### Overview of formation energy and basal-plane Drude plasma energy in crystals of two elements

This table collects calculated formation energy and basal-plane Drude plasma energy for 15 crystals of two elements, obtained with PBEsol in the unnamed plane-wave code.

| crystal | formation energy (eV/atom) | basal-plane Drude plasma energy (eV) |
|---|---|---|
| NiRu2 (P-62m) | 0.1102 | 4.34 |
| Pd2Mo (I4/mmm) | 0.0265 | 2.50 |
| AlCu (P3m1) | −0.0267 | 6.83 |
| IrMo (P-3m1) | −0.0604 | 7.13 |
| Au5Sn (R32) | −0.0638 | 6.58 |
| Ti3Cu2 (I4/mmm) | −0.0885 | 4.46 |
| TaW3 (P4/mmm) | −0.0930 | 7.29 |
| NbPt (NiAs type) | −0.1047 | 4.73 |
| VSb2 (I4/mcm) | −0.1279 | 3.03 |
| TiGa3 (P4/mmm) | −0.1853 | 5.45 |
| Pt5Mo (P-62m) | −0.1865 | 4.36 |
| WN (WC type) | −0.2787 | 8.30 |
| Ta3Pd2 (I4/mmm) | −0.3072 | 5.70 |
| RuB2 (P6_3/mmc) | −0.3146 | 2.08 |
| MoN (WC type) | −0.5055 | 7.33 |

The highest basal-plane Drude plasma energy in the table belongs to WN (8.30 eV), the lowest to RuB2 (2.08 eV). The formation energy does not follow the basal-plane Drude plasma energy in any clear way here.